**Results for crystals of space group P4/mmm that contain platinum: longitudinal speed of sound, elastic constant C13 and elastic constant C44**

For this report I calculated the longitudinal speed of sound, elastic constant C13 and elastic constant C44 of 16 crystals of space group P4/mmm that contain platinum with PET-OMat-S, using UPET 0.3.1, and the results are collected in the table.

| crystal | longitudinal speed of sound (km/s) | C13 (GPa) | C44 (GPa) |
|---|---|---|---|
| Al4CoNiPt2 | 5.2 | 161 | 96.14 |
| Fe2NiPt | 4.9 | 137 | 117.75 |
| PdPt | 4.0 | 182 | 64.18 |
| Mn2Pd5Pt | 4.3 | 128 | 83.59 |
| FeCoNiPt | 5.0 | 160 | 132.53 |
| Al5Ni4Pt | 5.7 | 147 | 105.71 |
| Fe2Pd5Pt | 4.5 | 125 | 96.69 |
| Mn2Ni9Pt | 5.5 | 147 | 121.02 |
| Fe6PtGe | 4.4 | 129 | 91.03 |
| Zr2CuPt | 4.1 | 125 | 35.60 |
| Al6Co3PtRu2 | 6.1 | 133 | 110.96 |
| Fe4CoPt5 | 4.9 | 124 | 181.33 |
| Mn4Co3Pt | 5.6 | 183 | 107.34 |
| CoNi6Pt | 5.4 | 166 | 123.41 |
| HgPt | 3.2 | 124 | 36.86 |
| LuGa2Pt | 3.6 | 69 | 43.71 |

When I compared the longitudinal speed of sound with the elastic constant C44, a higher longitudinal speed of sound was most of the time linked to a higher elastic constant C44. For Al5Ni4Pt and Fe4CoPt5, the relation is reversed. The longitudinal speed of sound of Al5Ni4Pt is higher (5.7 km/s against 4.9 km/s), but its elastic constant C44 is lower (105.71 GPa against 181.33 GPa). Al6Co3PtRu2 and FeCoNiPt also do not follow the pattern. With 6.1 km/s, Al6Co3PtRu2 has the higher longitudinal speed of sound of the two (FeCoNiPt has 5.0 km/s), but its elastic constant C44 is lower: 110.96 GPa for Al6Co3PtRu2 and 132.53 GPa for FeCoNiPt. Of all the crystals in the table, Al6Co3PtRu2 has the highest longitudinal speed of sound (6.1 km/s) and HgPt the lowest (3.2 km/s). Averaged over the 3 crystals that contain aluminium, the longitudinal speed of sound is 5.7 km/s. For the remaining crystals the average is 4.6 km/s.